# Band gaps of crystals of space group P4/mmm that contain tin

Calculated band gaps for 6 crystals of space group P4/mmm that contain tin (PBEsol, PySCF). The crystal structures used here come from relaxations done with PBE. Unlike the other columns, the mean atomic mass follows from the formula alone.

| crystal | mean atomic mass (u) | band gap (eV) |
|---|---|---|
| LaIn2Sn | 121.8 | 0.00 |
| Sr2TaSnO6 | 57.1 | 0.00 |
| SrSn2PbO6 | 62.8 | 0.75 |
| Sr2TiSnO6 | 43.8 | 1.81 |
| Zr2SnPbO6 | 60.4 | 1.96 |
| TiSnPb2O6 | 67.7 | 1.99 |

Split by whether they contain lead: 3 crystals do, with a mean band gap of 1.57 eV, and the rest average 0.60 eV. The band gap does not follow the mean atomic mass in any obvious way across these crystals.